Computed values for crystals of four elements: effective hole mass, effective electron mass and minimum direct gap

With TASK in GPAW 26.7.0, the effective hole mass, effective electron mass and minimum direct gap were calculated for 12 crystals of four elements. The results are listed in the table. The crystal structures were relaxed beforehand with PBEsol. This is a different method. The mean atomic mass is not a result of the calculations. It follows from the formula.

| crystal | hole mass (mₑ) | electron mass (mₑ) | mean atomic mass (u) | minimum direct gap (eV) |
|---|---|---|---|---|
| NaCNO (R3m) | 2.578 | 0.665 | 16.25 | 7.5 |
| Ca3ZrTi2O9 (P-3m1) | 1.634 | 0.714 | 30.08 | 3.4 |
| MgZnSn2O6 (R3) | 2.160 | 0.315 | 42.31 | 3.7 |
| MgSiSbN (P3m1) | 0.228 | 0.438 | 47.04 | 1.4 |
| ZrHfSn2O6 (R3m) | 0.880 | 0.439 | 60.31 | 4.1 |
| Ba2TiPbO6 (Fm-3m) | 1.238 | 0.358 | 62.57 | 2.3 |
| KLiMgTe2 (I-4m2) | 0.714 | 0.371 | 65.11 | 4.1 |
| BaSn2PbO6 (Imm2) | 2.549 | 0.388 | 67.79 | 3.0 |
| ZrHfPb2O6 (P4mm) | 0.650 | 0.348 | 78.01 | 3.8 |
| KLiCdTe2 (I-4m2) | 0.534 | 0.262 | 82.73 | 2.8 |
| MgZnCdTe3 (P3m1) | 0.358 | 0.172 | 97.48 | 2.3 |
| BeHg2Te2S (Imm2) | 0.165 | 0.094 | 116.24 | 0.6 |

At the top of the range in effective electron mass stands Ca3ZrTi2O9, with 0.714 mₑ. At the bottom stands BeHg2Te2S, with 0.094 mₑ. When the crystals are compared, a larger effective electron mass is usually matched by a lower mean atomic mass. One exception is BaSn2PbO6 compared with MgZnSn2O6: BaSn2PbO6 has the larger effective electron mass of the two (0.388 mₑ against 0.315 mₑ), yet its mean atomic mass is higher (67.79 u against 42.31 u). Averaged over the 4 crystals that contain tellurium, the effective electron mass is 0.225 mₑ. Averaged over the others, it is 0.458 mₑ.